## Calculated formation energy and degree of spin polarisation near the Fermi level for crystals of two elements

We calculated the formation energy and degree of spin polarisation near the Fermi level of 18 crystals of two elements. The method was PW91. The program was VASP. The results are collected in the table below.

```
crystal    structure  formation energy (eV/atom)  degree of spin polarisation (%)
CrSi2       fluorite                       0.224                            11.39
FeRu       CsCl type                       0.192                            19.44
CoRh       CsCl type                       0.186                            67.19
TiSi2       fluorite                       0.151                             6.53
MgRu2    cubic Laves                       0.149                             2.96
CoPd            R-3m                       0.109                            75.95
CoPt       CsCl type                       0.096                            85.01
FePd       CsCl type                       0.093                            84.90
CoRh            R-3m                       0.077                            22.97
CoRh           P-3m1                       0.074                            20.95
NiPd            R-3m                       0.063                            77.13
Co3Pd         P4/mmm                       0.062                            73.12
FePd            R-3m                       0.037                            70.18
Ni3Pd         P4/mmm                       0.035                            74.69
FePd          P4/mmm                      -0.032                            62.20
CrRh3     Cu3Au type                      -0.109                            37.11
Ti3Sn          Fm-3m                      -0.176                            27.35
HfCo       CsCl type                      -0.414                            10.04
```

We looked for a connection between the degree of spin polarisation near the Fermi level and the formation energy. In this table, none is clearly visible. Let us start with the degree of spin polarisation near the Fermi level. CoPt has the highest degree of spin polarisation near the Fermi level in the table, at 85.01 %. MgRu2 has the lowest, at 2.96 %. Take the 7 crystals that contain palladium. Their degree of spin polarisation near the Fermi level averages 74.02 %. The other crystals average 28.27 %.